## A table of density of states near the Fermi level and mean nearest-neighbour distance for crystals that contain niobium

The table lists the calculated density of states near the Fermi level and mean nearest-neighbour distance of 6 crystals that contain niobium, obtained at the PBE level with VASP.

| crystal | structure | DOS within 0.2 eV of the Fermi level (states/eV per atom) | mean nearest-neighbour distance (Å) |
|---|---|---|---|
| TaNbPtRu5 | Pmm2 | 0.964 | 2.74 |
| HfNbN | P4/nmm | 0.520 | 2.19 |
| NbCrCN | R3m | 0.306 | 2.10 |
| TaNbW2 | C2/c | 0.750 | 2.79 |
| NbMoO4 | I-4m2 | 0.304 | 2.03 |
| NbWSi | P-62m | 0.385 | 2.57 |

At one end of the range was TaNbW2, with a mean nearest-neighbour distance of 2.79 Å. At the other was NbMoO4, with 2.03 Å. Where the mean nearest-neighbour distance was larger, the density of states near the Fermi level was usually higher too. Not every pair followed this tendency. TaNbW2 had the larger mean nearest-neighbour distance (2.79 Å against 2.74 Å for TaNbPtRu5), yet its density of states near the Fermi level was lower: 0.750 states/eV per atom against 0.964 states/eV per atom.